### Point defects in crystals that contain zirconium, calculated maximum shift of a host atom and defect formation energy

The table lists maximum shift of a host atom and defect formation energy for 9 point defects in crystals that contain zirconium, calculated with SevenNet-0 in SevenNet.

```
crystal    crystal structure                                                                   defect  max. shift of a host atom (Å)  defect formation energy (eV)
ZrHf3O8                 Pmm2                        Zr-on-Hf antisite (site 1 of 2), cell of 24 atoms                           0.05                           0.6
ZrTiC2                  R-3m                                             Zr vacancy, cell of 27 atoms                           0.09                           7.0
Ba2ZrSnO6             P4/mmm                                             Ba vacancy, cell of 29 atoms                           0.15                           8.0
Ba3ZrSnO7               I4mm                               O vacancy (next to 1 Sn), cell of 23 atoms                           0.16                           4.5
ZrGa3                 I4/mmm                                         H interstitial, cell of 33 atoms                           0.17                           0.8
ZrHfSnSe6                  –                                      Hf vacancy, sheet, cell of 35 atoms                           0.17                           5.8
Zr3SiO8                 Cmmm                               Zr vacancy (site 1 of 2), cell of 23 atoms                           0.27                          13.7
Zr3HfO8                 Amm2                                        Li interstitial, cell of 25 atoms                           0.29                           1.0
LiZrNbCu                Pmm2  Zr-on-Li antisite (next to 2 Cu, 2 Li, 6 Nb and 1 Zr), cell of 32 atoms                           0.40                          -0.2
```

Here defect formation energy says little about maximum shift of a host atom. Defect formation energy ranges from -0.2 eV for the Zr-on-Li antisite in LiZrNbCu to 13.7 eV for the Zr vacancy in Zr3SiO8.

The energies given are for neutral defects and for atoms exchanged with the pure elements.